For 12 films that contain copper, work function and mean nearest-neighbour distance were calculated with PBE, using VASP. The table gives the results.

| crystal | crystal structure | film | work function (eV) | mean nearest-neighbour distance (Å) |
|---|---|---|---|---|
| LiCuO(100) | I4/mmm | 8.5 Å | 5.3 | 1.868 |
| Cu3Pt(111) | Cu3Au type | 6.5 Å | 5.1 | 2.602 |
| Cu3Sn(100) | Pmmn | 6.5 Å | 4.6 | 2.634 |
| Ni2Cu3(001) | C2/m | 12.0 Å | 4.5 | 2.469 |
| Cu2Rh(001) | I4/mmm | 21.8 Å | 4.5 | 2.583 |
| TiCoCu2(110) | Pmmm | 4.3 Å | 4.5 | 2.409 |
| Cu2Pt3(001) | – | 10 Å, Cu at the surface | 4.3 | 2.642 |
| Al4CuIr(100) | I422 | 6.1 Å | 4.3 | 2.474 |
| Cu4Pt(001) | – | 13 Å, Cu at the surface | 4.3 | 2.543 |
| Ti2Cu3W(11-20) | – | 8 Å, W at the surface | 4.2 | 2.473 |
| AlCuSn(110) | – | 8 Å, Sn at the surface | 4.2 | 2.508 |
| Sr2CuO3(100) | Immm | 3.6 Å | 1.5 | 2.092 |

Here the mean nearest-neighbour distance varies without a clear connection to the work function. 2.642 Å for Cu2Pt3(001) is the largest mean nearest-neighbour distance listed. The smallest is 1.868 Å, for LiCuO(100).